# The work function and mean nearest-neighbour distance of films that contain lead

We calculated the work function and mean nearest-neighbour distance of 6 films that contain lead with revPBE, using SIESTA, and collect the results here.

| crystal | crystal structure | film | work function (eV) | mean nearest-neighbour distance (Å) |
|---|---|---|---|---|
| InPb(0001) | – | 12 Å, In at the surface | 3.7 | 3.54 |
| NaPb(0001) | – | 12 Å, Na at the surface | 2.2 | 3.54 |
| LaPb3(111) | Cu3Au type | 8.6 Å | 3.3 | 3.48 |
| LiPb(0001) | – | 12 Å, Li at the surface | 2.4 | 3.15 |
| Pt3PbSb2(10-10) | – | 11 Å, Pb at the surface | 3.5 | 2.77 |
| BaIrPbO4(001) | – | 13 Å, Pb at the surface | 3.3 | 2.22 |

We see no clear trend linking the work function to the mean nearest-neighbour distance in this set. The work function spans from 2.2 eV for NaPb(0001) to 3.7 eV for InPb(0001).